Using GPAW with PBEsol, we obtained the band gaps of 8 crystals of space group C2, listed in the table below. The mean atomic mass is not a result of the calculations. It follows directly from the formula.

| crystal | mean atomic mass (u) | band gap (eV) |
|---|---|---|
| TaNb2P3 | 76.6 | 0.00 |
| HfSn3Se2S6 | 73.7 | 0.22 |
| Pd5Pt3Mo4 | 125.1 | 0.00 |
| SiSe2 | 62.0 | 1.38 |
| Zr2Si3Ge | 56.6 | 0.00 |
| Nb2Pb3O8 | 72.0 | 2.88 |
| ZrTiSi2Ge2 | 56.8 | 0.00 |
| Cu5Au3O4 | 81.1 | 0.25 |

We find no clear link between the mean atomic mass and the band gap for this set of crystals.